Crystals of space group P2_1/m: volume per atom and density

These 10 crystals of space group P2_1/m are listed with their volume per atom and density, which we calculated with PET-OMAD-S in UPET 0.3.1. No calculation is needed for the mean atomic mass, since the formula fixes it.

```
crystal   mean atomic mass (u)  volume per atom (Å³)  density (g/cm³)
Pb3TeSe2                   151                  30.0              8.4
SnPbSeS                    109                  26.0              7.0
Cu2PdSn                     88                  14.5             10.1
ZrTaSi2                     82                  16.0              8.5
Pd2SiGe                     78                  15.2              8.6
Ga2AsP                      61                  21.5              4.7
Ni2SiGe                     55                  12.5              7.3
Ge2SnN4                     46                  13.7              5.5
TaVO5                       45                  12.8              5.8
CoNiB2                      35                   7.7              7.5
```

On the whole, the crystals with a larger volume per atom are also the ones with a higher mean atomic mass. Take Ga2AsP and Cu2PdSn: the volume per atom is larger for Ga2AsP (21.5 Å³ against 14.5 Å³), but the mean atomic mass is lower (61 u against 88 u). Looking at volume per atom, the range runs from 7.7 Å³ for CoNiB2 up to 30.0 Å³ for Pb3TeSe2.